Log entry: Poisson's ratio, maximum zone-centre phonon frequency without LO shift and elastic constant C11 of crystals of space group R3m

I calculated the Poisson's ratio, maximum zone-centre phonon frequency without LO shift and elastic constant C11 of 6 crystals of space group R3m with MACE-MPA-0 in MACE 0.3.16, and the table below lists the results.

\begin{tabular}{lrrr}
\hline
crystal & Poisson's ratio & max. phonon at Γ, no LO shift (cm⁻¹) & C11 (GPa) \\
\hline
ZrHf2Cr2N5 & 0.284 & 474 & 390 \\
YTaNi2Sn2 & 0.295 & 236 & 192 \\
Zn5TeSeS3 & 0.313 & 303 & 90 \\
Al2In3As3P2 & 0.322 & 404 & 112 \\
CuGeAsSe & 0.331 & 256 & 86 \\
GeSb7 & 0.367 & 165 & 70 \\
\hline
\end{tabular}

The Poisson's ratio and the elastic constant C11 tend to move in opposite directions in this table, although a few rows break the pattern. Compare Al2In3As3P2 and Zn5TeSeS3. The Poisson's ratio of Al2In3As3P2 is higher (0.322 against 0.313), and still its elastic constant C11 is higher (112 GPa against 90 GPa). I get the lowest Poisson's ratio for ZrHf2Cr2N5 (0.284) and the highest Poisson's ratio for GeSb7 (0.367).